Results for point defects in crystals that contain silver: maximum atomic spin moment and gap between filled and empty levels

We ran r2SCAN calculations in the unnamed code for 11 point defects in crystals that contain silver, and the table gives their maximum atomic spin moment and gap between filled and empty levels.

| crystal | crystal structure | defect | max. spin moment of an atom (μB) | gap between filled and empty levels (eV) |
|---|---|---|---|---|
| Mg2AlAgTe4 | I-42m | Sb-doped, cell of 40 atoms | 0.3 | 0.48 |
| ZnAg2I4 | Pmn2_1 | Ga-doped, cell of 28 atoms | 0.3 | 0.45 |
| AlCd2AgTe4 | Amm2 | 25% Fe | 3.4 | 0.36 |
| AgCSN | C2/c | Sb-doped, cell of 32 atoms | 0.1 | 0.32 |
| ZnAg2SiO4 | Pc | Au-doped, cell of 32 atoms | 0.2 | 0.15 |
| AlGaAg2S4 | I-4 | Co-doped, cell of 40 atoms | 2.5 | 0.14 |
| AgGaS2 | I-42d | Pb-doped, cell of 64 atoms | 0.1 | 0.13 |
| GaAgO2 | Pna2_1 | Cd-doped, cell of 32 atoms | 0.1 | 0.00 |
| Na3Ag2Cl5 | Immm | Ag vacancy, cell of 29 atoms | 0.1 | 0.00 |
| InAgO2 | R-3m | Hg-doped, cell of 28 atoms | 0.1 | 0.00 |
| Ag3SeNO3 | R3c | Bi-doped, cell of 32 atoms | 0.1 | 0.00 |

Averaged over the 4 crystals that contain oxygen, the gap between filled and empty levels is 0.04 eV, against 0.27 eV for the rest. In most pairs, the crystal with the larger maximum atomic spin moment also has the larger gap between filled and empty levels.

AlCd2AgTe4 with 25% Fe and Sb-doped Mg2AlAgTe4 go against this. The maximum atomic spin moment is 3.4 μB for AlCd2AgTe4 with 25% Fe and 0.3 μB for Sb-doped Mg2AlAgTe4, while the gap between filled and empty levels is 0.36 eV for AlCd2AgTe4 with 25% Fe and 0.48 eV for Sb-doped Mg2AlAgTe4, so AlCd2AgTe4 with 25% Fe has the smaller gap between filled and empty levels despite its larger maximum atomic spin moment. Co-doped AlGaAg2S4 and Sb-doped AgCSN also go against the tendency. The maximum atomic spin moment of Co-doped AlGaAg2S4 is larger, at 2.5 μB compared with 0.1 μB for Sb-doped AgCSN, but its gap between filled and empty levels is smaller, with 0.14 eV against 0.32 eV.